Comparing formation energy and maximum atomic spin moment among crystals that contain tantalum

Here we look at 6 crystals that contain tantalum. Their formation energy and maximum atomic spin moment, as listed below, are results of calculations with PBEsol, performed in VASP. The mean atomic mass is included for comparison. It is fixed by the formula and is not a computed result.

```
crystal	mean atomic mass (u)	formation energy (eV/atom)	max. spin moment of an atom (μB)
TiTaO4 (Pnc2)	48.80	-2.9405	0.64
TiTaN2O (Fmmm)	54.57	-1.3517	0.76
TaNbCrN3 (P3m1)	61.31	-0.9521	2.12
Ta2Nb2CrN5 (C2/m)	66.97	-1.0382	2.38
Ta4VN5 (I4/m)	84.48	-1.1059	1.36
Ta3Nb3Fe7 (R3m)	93.27	-0.2031	1.27
```

Broadly speaking, the mean atomic mass increases with the formation energy in this set, so that a higher formation energy generally means a higher mean atomic mass. The trend does not hold for TaNbCrN3 and Ta4VN5. Although the formation energy of TaNbCrN3 is higher (-0.9521 eV/atom compared with -1.1059 eV/atom), its mean atomic mass of 61.31 u is lower than the 84.48 u of Ta4VN5. It is useful to divide the table into two groups. For the 3 crystals that contain niobium, the mean formation energy is -0.7311 eV/atom. For the other crystals it is -1.7994 eV/atom. The formation energy ranges from -2.9405 eV/atom for TiTaO4 to -0.2031 eV/atom for Ta3Nb3Fe7.